# Table of calculated maximum shift of a host atom and outward shift of the neighbours: point defects in crystals that contain zinc

The table collects the calculated maximum shift of a host atom and outward shift of the neighbours of 18 point defects in crystals that contain zinc, obtained with Stillinger-Weber as implemented in LAMMPS 22 Jul 2025.

| crystal | crystal structure | defect | max. shift of a host atom (Å) | mean outward shift of neighbours (Å) |
|---|---|---|---|---|
| Zn2CdHg2Te5 | Imm2 | Zn vacancy (site 1 of 2), cell of 29 atoms | 0.51 | −0.420 |
| Zn5HgSe6 | Pm | Zn vacancy (site 1 of 5), cell of 23 atoms | 0.42 | −0.363 |
| ZnS | I-4m2 | Zn vacancy, −1% biaxial strain in the (001) plane, cell of 31 atoms | 0.32 | −0.315 |
| Zn2CdSe3 | P3m1 | Cd vacancy, cell of 23 atoms | 0.41 | −0.281 |
| Zn2SeS | P-4m2 | Zn vacancy, −0.8% biaxial strain in the (001) plane, cell of 31 atoms | 0.36 | −0.265 |
| Zn5HgTe6 | P3m1 | Te vacancy (site 4 of 6), cell of 35 atoms | 0.16 | −0.126 |
| Zn2HgSeS2 | P3m1 | Zn-on-Hg antisite (next to 1 S and 3 Se), cell of 36 atoms | 0.16 | −0.126 |
| Zn3Te2Se | P3m1 | Se-on-Te antisite (site 1 of 2), cell of 24 atoms | 0.16 | −0.123 |
| Zn3Cd2Te4Se | R3m | Zn-on-Te antisite (site 4 of 4), cell of 30 atoms | 0.09 | −0.069 |
| Zn3Cd3Se5S | P3m1 | S-on-Se antisite (site 2 of 5), cell of 36 atoms | 0.08 | −0.064 |
| Zn2Cd3Se2S3 | R3m | S vacancy (next to 4 Cd), cell of 29 atoms | 0.04 | −0.029 |
| Zn3SeS2 | R3m | S vacancy (site 4 of 4), cell of 35 atoms | 0.05 | −0.017 |
| ZnCdHgS3 | P3m1 | Cd vacancy (site 2 of 2), cell of 35 atoms | 0.12 | −0.011 |
| ZnCd3Se2S2 | R3m | S vacancy (next to 3 Cd and 1 Zn), cell of 31 atoms | 0.02 | 0.009 |
| ZnCd3S4 | Cm | S vacancy (site 1 of 4), cell of 31 atoms | 0.12 | 0.049 |
| Zn5Se2S3 | R3m | Zn vacancy (site 4 of 5), cell of 29 atoms | 0.09 | 0.059 |
| Zn2CdHg3Te6 | Cm | Hg-on-Zn antisite (site 2 of 2), cell of 24 atoms | 0.13 | 0.106 |
| Zn7HgTe2S6 | P3m1 | Te-on-S antisite (site 2 of 6), cell of 48 atoms | 0.20 | 0.198 |

The outward shift of the neighbours is largest for the Te-on-S antisite in Zn7HgTe2S6 (0.198 Å) and smallest for the Zn vacancy in Zn2CdHg2Te5 (−0.420 Å). In most cases, the maximum shift of a host atom is smaller where the outward shift of the neighbours is larger. The tendency does not hold for the Te-on-S antisite in Zn7HgTe2S6 and the S-on-Se antisite in Zn3Cd3Se5S. With an outward shift of the neighbours of 0.198 Å, the Te-on-S antisite in Zn7HgTe2S6 exceeds the S-on-Se antisite in Zn3Cd3Se5S (−0.064 Å), but its maximum shift of a host atom, 0.20 Å, is larger than that of the S-on-Se antisite in Zn3Cd3Se5S, 0.08 Å.